Calculated band gap and ionisation energy of films that contain copper

The table below lists the band gap and ionisation energy of 10 films that contain copper. All values were calculated with LDA in SIESTA. Keep in mind that the structures were first relaxed with PBEsol, and only then were the values calculated with another method.

| crystal | crystal structure | film | band gap (eV) | ionisation energy (eV) |
|---|---|---|---|---|
| Li4CuAuSb2(11-20) | R3m | 9.0 Å | 0.1 | 3.4 |
| Cu2SnS3(010) | Cc | 17.1 Å | 0.1 | 5.1 |
| InCu3O2(0001) | R-3m | 13.0 Å | 0.3 | 4.6 |
| TlCuSe2(110) | I-42d | 6.2 Å | 0.3 | 5.2 |
| CdCu2SiTe4(100) | I-42m | 12.2 Å | 0.5 | 5.3 |
| BaSrCuO3(010) | Imm2 | 8.1 Å | 0.6 | 3.3 |
| InCuSe2(110) | I-42d | 6.1 Å | 0.7 | 5.3 |
| Cs4CuRhC4(11-20) | P-3m1 | 8.4 Å | 0.8 | 1.7 |
| YCuTe2(11-20) | P3m1 | 8.6 Å | 1.1 | 4.7 |
| GaCuS2(11-20) | P3m1 | 3.7 Å | 2.3 | 5.8 |

The ionisation energy runs from 1.7 eV for Cs4CuRhC4(11-20) up to 5.8 eV for GaCuS2(11-20). The ionisation energy does not follow the band gap in any clear way for these crystals.